Below are 11 films that contain oxygen. For each, the table gives ionisation energy, minimum direct gap and electron affinity, calculated with LDA in CP2K 2026.2. All structures come from an earlier relaxation with r2SCAN.

\begin{tabular}{lrrrrr}
\hline
crystal & crystal structure & film & ionisation energy (eV) & minimum direct gap (eV) & electron affinity (eV) \\
\hline
BSbO4(110) & I4\_1/amd & 4.4 Å & 8.237 & 1.4 & 6.80 \\
NaIO4(001) & I4\_1/a & 8.5 Å & 8.374 & 2.5 & 5.85 \\
ZnSnO3(0001) & R-3 & 14.0 Å & 7.210 & 1.8 & 5.48 \\
AlInO3(11-20) & R3m & 6.5 Å & 6.784 & 1.5 & 5.24 \\
TiO2(001) & C2/m & 18.8 Å & 7.247 & 2.7 & 4.83 \\
CdHClO(11-20) & P6\_3mc & 5.5 Å & 7.521 & 2.7 & 4.80 \\
ScInO3(0001) & R-3 & 14.3 Å & 6.543 & 2.8 & 3.73 \\
MgTiO3(0001) & R-3 & 13.9 Å & 6.008 & 3.5 & 2.48 \\
La2SO2(10-11) & P-3m1 & 12.4 Å & 5.015 & 3.0 & 2.32 \\
LaCO(010) & C2/m & 7.9 Å & 4.782 & 3.0 & 1.96 \\
ScOF(010) & P2\_1/c & 5.1 Å & 4.170 & 2.8 & 1.36 \\
\hline
\end{tabular}

Minimum direct gap spans from 1.4 eV for BSbO4(110) to 3.5 eV for MgTiO3(0001). So MgTiO3(0001) has the largest minimum direct gap and BSbO4(110) the smallest minimum direct gap. Crystals with a larger electron affinity mostly have a smaller minimum direct gap. The trend is not strict. One exception is MgTiO3(0001) compared with ScOF(010). The electron affinity of MgTiO3(0001) is larger (2.48 eV against 1.36 eV). Its minimum direct gap, 3.5 eV, is still larger than the 2.8 eV of ScOF(010).